Computed in-plane Young's modulus, minimum direct gap and mean nearest-neighbour distance for a set of single layers

The table lists the in-plane Young's modulus, minimum direct gap and mean nearest-neighbour distance of 10 single layers, calculated with vdW-DF-cx in SIESTA 5.4.2.

| crystal | in-plane Young's modulus (N/m) | minimum direct gap (eV) | mean nearest-neighbour distance (Å) |
|---|---|---|---|
| SnI2 | 16.19 | 2.6 | 3.1961 |
| GaTe | 55.16 | 1.9 | 2.5772 |
| GaSe | 71.02 | 2.2 | 2.4777 |
| P | 55.60 | 0.8 | 2.2520 |
| MoTeS | 109.70 | 1.5 | 2.5353 |
| As | 38.88 | 0.7 | 2.5178 |
| CdI2 | 27.16 | 2.7 | 2.9966 |
| CaI2 | 19.52 | 4.5 | 3.1252 |
| PbI2 | 14.50 | 3.0 | 3.2421 |
| ScSbTe2Se | 66.20 | 1.2 | 2.8636 |

In-plane Young's modulus ranges from 14.50 N/m for PbI2 to 109.70 N/m for MoTeS. The tendency is clear but not strict: a larger mean nearest-neighbour distance usually means a lower in-plane Young's modulus.

MoTeS and P do not fit. The mean nearest-neighbour distance is larger for MoTeS (2.5353 Å against 2.2520 Å), while the in-plane Young's modulus of MoTeS is higher (109.70 N/m against 55.60 N/m). ScSbTe2Se has a larger mean nearest-neighbour distance than As (2.8636 Å against 2.5178 Å), yet a higher in-plane Young's modulus (66.20 N/m against 38.88 N/m). This pair is a further exception. MoTeS (mean nearest-neighbour distance 2.5353 Å) and As (mean nearest-neighbour distance 2.5178 Å) are close in mean nearest-neighbour distance but differ clearly in in-plane Young's modulus, 109.70 N/m against 38.88 N/m. The 4 crystals that contain iodine have a mean in-plane Young's modulus of 19.34 N/m, the others one of 66.09 N/m.